**A table of crystals of two elements and their density and band gap**

We calculated the density and band gap of 13 crystals of two elements. The method was N12-SX, and the program was VASP 6.6.1. The results fill the table below. No calculation went into the mean atomic mass. The formula determines it.

```
crystal	density (g/cm³)	mean atomic mass (u)	band gap (eV)
WO3 (P4/nmm)	6.9	58.0	1.99
GaAs (zinc blende)	5.2	72.3	1.38
ZnSe (zinc blende)	5.2	72.2	2.49
TiO2 (rutile)	4.3	26.6	3.44
TaP (rock salt)	11.1	106.0	0.00
AlTe (rock salt)	5.4	77.3	0.00
TaP (WC type)	11.2	106.0	0.00
Al2Ru (Fddd)	6.3	51.7	0.76
TiTa (CsCl type)	10.7	114.4	0.00
ZnTe (rock salt)	7.0	96.5	0.00
Si3N4 (P6_3/m)	3.2	20.0	6.08
HgSe (zinc blende)	7.8	139.8	0.00
PbSe (zinc blende)	5.9	143.1	1.15
```

Crystals with a higher density mostly have a smaller band gap. The rule is not strict, though. Not every crystal fits. WO3 has a higher density than AlTe, 6.9 g/cm³ against 5.4 g/cm³. Yet its band gap is larger, 1.99 eV against 0.00 eV. On average, the band gap is 0.00 eV for the 3 crystals that contain tantalum, and 1.73 eV for the others.